### Calculated change in volume per atom, distance to the site's neighbours and maximum atomic spin moment for point defects in crystals that contain oxygen

This table collects calculated change in volume per atom, distance to the site's neighbours and maximum atomic spin moment for 10 point defects in crystals that contain oxygen, obtained with PBE in CP2K.

| crystal | crystal structure | defect | change in volume (%) | mean distance to neighbours (Å) | max. spin moment of an atom (μB) |
|---|---|---|---|---|---|
| Ba2MgReO6 | Fm-3m | 16.7% N | 1.2 | 2.07 | 0.000 |
| HfSiO4 | F-43m | Ag-doped, cell of 24 atoms | -2.7 | 1.98 | 0.229 |
| SiGeN2O | P2_1 | 12.5% S | 4.7 | 2.32 | 0.585 |
| Y2TaNbO8 | C2 | 12.5% N | 1.2 | 1.99 | 0.789 |
| Au2O3 | Fdd2 | 16.7% N | 1.4 | 1.97 | 0.934 |
| GeO2 | P3_221 | 16.7% N | 1.4 | 1.86 | 0.966 |
| HfWO5 | Pmm2 | 10% N | 2.2 | 2.03 | 1.026 |
| Sr2CaO3 | P-3m1 | 16.7% N, −2.4% biaxial strain in the (0001) plane | 1.8 | 2.60 | 1.047 |
| LiNiO2 | I4_1/amd | 25% Ge | 3.4 | 1.94 | 1.539 |
| TaVO4 | Cmmm | 25% Cl | 21.0 | 2.51 | 2.770 |

The change in volume per atom and the maximum atomic spin moment tend to rise together: a larger change in volume per atom usually goes with a larger maximum atomic spin moment. An exception is SiGeN2O with 12.5% S, whose change in volume per atom of 4.7 % is larger than that of GeO2 with 16.7% N (1.4 %), while its maximum atomic spin moment, 0.585 μB, is smaller than that of GeO2 with 16.7% N, 0.966 μB. Among these crystals, the maximum atomic spin moment is largest for TaVO4 with 25% Cl (2.770 μB) and smallest for Ba2MgReO6 with 16.7% N (0.000 μB).